Here we collect change in volume per atom and distance to the site's neighbours of 6 zirconium-doped crystals that contain nickel, each value calculated with r2SCAN using the unnamed plane-wave code.

```
crystal,crystal structure,defect,change in volume (%),mean distance to neighbours (Å)
FeNi3,Cu3Au type,"Zr-doped, cell of 32 atoms",2.58,2.58
NiSi2,fluorite,"Zr-doped, cell of 24 atoms",6.27,2.63
CaAl2Ni3,P6/mmm,"Zr-doped, cell of 36 atoms",-1.43,3.08
TiCo2NiSi5,Imm2,"Zr-doped, cell of 36 atoms",1.55,2.66
Nb2Ni,I4/mcm,"Zr-doped, cell of 24 atoms",0.95,3.02
HfNi2,cubic Laves,"Zr-doped, cell of 24 atoms",0.27,2.89
```

We see a general tendency for a larger distance to the site's neighbours to go with a smaller change in volume per atom. Compare Zr-doped NiSi2 with Zr-doped FeNi3: the distance to the site's neighbours of Zr-doped NiSi2 is larger (2.63 Å against 2.58 Å), and still its change in volume per atom is larger, at 6.27 % against 2.58 %. The change in volume per atom is largest for Zr-doped NiSi2 (6.27 %) and smallest for Zr-doped CaAl2Ni3 (-1.43 %).